The table below lists the outward shift of the neighbours, defect formation energy and maximum shift of a host atom of 7 point defects in crystals that contain carbon, as they were calculated with PET-OMat-S in UPET.

| crystal | crystal structure | defect | mean outward shift of neighbours (Å) | defect formation energy (eV) | max. shift of a host atom (Å) |
|---|---|---|---|---|---|
| TaSiC2 | P6_3mc | Si-on-C antisite (3-fold site), cell of 32 atoms | 0.14 | 1.46 | 0.8 |
| Si2PbC3 | P3m1 | Si vacancy (site 1 of 4), cell of 35 atoms | -0.80 | 1.86 | 2.2 |
| Ta2NbC3 | I4/mmm | Nb-on-Ta antisite, cell of 30 atoms | 0.02 | 0.21 | 0.0 |
| TaNbC2 | P2/m | Ta vacancy (site 1 of 2), cell of 23 atoms | 0.04 | 4.19 | 0.1 |
| Si5GeC4 | Cm | Si vacancy (site 3 of 5), cell of 29 atoms | 0.30 | 4.55 | 0.4 |
| Hf3TiC4 | C2/m | Hf vacancy (site 2 of 2), cell of 31 atoms | 0.12 | 8.78 | 0.2 |
| HfTiC2 | R-3m | Hf vacancy, cell of 27 atoms | 0.09 | 8.60 | 0.1 |

The values of the maximum shift of a host atom were scattered without a clear pattern when set against the outward shift of the neighbours. The maximum shift of a host atom ranged from 0.0 Å for the Nb-on-Ta antisite in Ta2NbC3 to 2.2 Å for the Si vacancy in Si2PbC3. Each defect was neutral, and its energy was taken relative to the pure elements with which atoms were exchanged.